# Worked example: the density, minimum direct gap, maximum zone-centre phonon frequency without LO shift and minimum optical phonon frequency of crystals that contain potassium

For 10 crystals that contain potassium, the density, minimum direct gap, maximum zone-centre phonon frequency without LO shift and minimum optical phonon frequency were computed with r2SCAN. The program used was VASP. The table summarises the results.

```
crystal            density (g/cm³)  minimum direct gap (eV)  max. phonon at Γ, no LO shift (cm⁻¹)  min. optical phonon at Γ (cm⁻¹)
KTl2AsO4 (I-42m)              6.22                      1.3                                   783                            48.94
KCoO2 (R-3m)                  4.89                      1.9                                   587                           146.36
KAs4IO6 (P6/mmm)              4.15                      3.5                                   795                            42.39
KAs4BrO6 (P6/mmm)             3.94                      3.8                                   813                            33.54
K2PdAs2 (Cmcm)                3.93                      0.9                                   287                            44.43
K3Bi (Fm-3m)                  3.40                      0.7                                   112                            55.92
KMgAs (P4/nmm)                2.87                      1.8                                   302                           102.53
KAlC2O6 (R-3)                 2.72                      5.7                                  1455                           131.22
K2CaF4 (I4/mmm)               2.50                      6.7                                   483                           -38.84
KMgP (P4/nmm)                 2.10                      2.4                                   349                           108.47
```

- Among these crystals, the minimum direct gap is largest for K2CaF4 and smallest for K3Bi, with values of 6.7 eV and 0.7 eV respectively.
- The table suggests a connection between minimum direct gap and maximum zone-centre phonon frequency without LO shift. Crystals with a larger minimum direct gap usually show a higher maximum zone-centre phonon frequency without LO shift as well.
- Not every crystal fits this picture. For K2CaF4 the minimum direct gap is 6.7 eV, which is larger than the 3.5 eV of KAs4IO6, but for KAs4IO6 the maximum zone-centre phonon frequency without LO shift is 795 cm⁻¹, and that of K2CaF4, 483 cm⁻¹, is lower.

Beginners should take care when reading the phonon frequencies in this table. A negative entry does not describe an ordinary vibration but stands for an imaginary frequency, which means that the structure is not stable in the form given.